## Results for crystals of space group P4/nmm: formation energy, minimum direct gap and mean nearest-neighbour distance

Calculations with PBEsol in VASP give the formation energy, minimum direct gap and mean nearest-neighbour distance listed below for 11 crystals of space group P4/nmm.

| crystal | formation energy (eV/atom) | minimum direct gap (eV) | mean nearest-neighbour distance (Å) |
|---|---|---|---|
| RbCdP | -0.3376 | 0.57 | 2.9452 |
| Pb2SeS | -0.5357 | 0.16 | 2.9562 |
| RbMgSb | -0.5817 | 1.12 | 3.1782 |
| NaCaSb | -0.6663 | 1.30 | 3.0890 |
| RbTlO | -0.8278 | 1.02 | 2.3165 |
| KLiSe | -1.2209 | 2.61 | 2.8505 |
| YN | -1.3973 | 1.35 | 2.2778 |
| SrAgSCl | -1.4104 | 1.25 | 2.7612 |
| KSrZrNbO6 | -3.0000 | 1.01 | 2.1670 |
| CaBrF | -3.1040 | 5.08 | 2.5647 |
| LaSF | -3.1601 | 1.28 | 2.6683 |

In most cases, the crystals with a higher formation energy are also those with a larger mean nearest-neighbour distance. An exception is found in RbTlO and SrAgSCl: although the formation energy of RbTlO is higher (-0.8278 eV/atom against -1.4104 eV/atom), its mean nearest-neighbour distance is smaller than that of SrAgSCl (2.3165 Å against 2.7612 Å). Among the crystals listed, 3 contain rubidium. Their mean formation energy is -0.5824 eV/atom, compared with -1.8118 eV/atom for the rest.